The table below listed the ionisation energy, electron affinity and minimum direct gap of 12 films with (11-20) faces that contain germanium, all calculated with LDA in CP2K 2026.2.

```
crystal           crystal structure                     film  ionisation energy (eV)  electron affinity (eV)  minimum direct gap (eV)
Ge3Sn(11-20)                    R3m          6.3 Å, H-capped                     4.4                     3.2                    1.480
GeSnTe2(11-20)                    –   8 Å, Sn at the surface                     4.5                     4.2                    0.251
Si2Ge(11-20)                   P3m1          7.8 Å, H-capped                     4.5                     3.3                    1.193
GeSn2C(11-20)                   R3m                    5.9 Å                     4.5                     4.3                    0.369
GePbTe2(11-20)                    –   8 Å, Pb at the surface                     4.5                     4.0                    0.542
Si5Ge(11-20)                   P3m1          7.7 Å, H-capped                     4.6                     3.4                    1.174
Ge3Sn2Te5(11-20)                  –  10 Å, Sn at the surface                     4.6                     4.4                    0.375
SiGe(11-20)                wurtzite          5.8 Å, H-capped                     4.9                     2.8                    2.552
GeSnTeSe(11-20)                 R3m                    4.2 Å                     4.9                     4.1                    0.863
SiGe2Pb(11-20)                 P3m1                    4.2 Å                     5.0                     4.6                    0.479
Si3Ge2C(11-20)                 P3m1                    3.6 Å                     5.0                     4.4                    0.743
GeTe(11-20)                       –   8 Å, Ge at the surface                     5.1                     4.3                    0.846
```

The minimum direct gap was largest for SiGe(11-20) and smallest for GeSnTe2(11-20), with values of 2.552 eV and 0.251 eV. As a rule, though not without exceptions, the crystals with the larger electron affinity were those with the smaller minimum direct gap.

Comparing Si3Ge2C(11-20) with GeSnTe2(11-20) gave a counterexample. The electron affinity of Si3Ge2C(11-20), 4.4 eV, was larger than that of GeSnTe2(11-20), 4.2 eV, whereas its minimum direct gap, 0.743 eV, was larger than the 0.251 eV found for GeSnTe2(11-20). The 5 crystals that contain tellurium had a mean minimum direct gap of 0.575 eV, against 1.141 eV for the rest.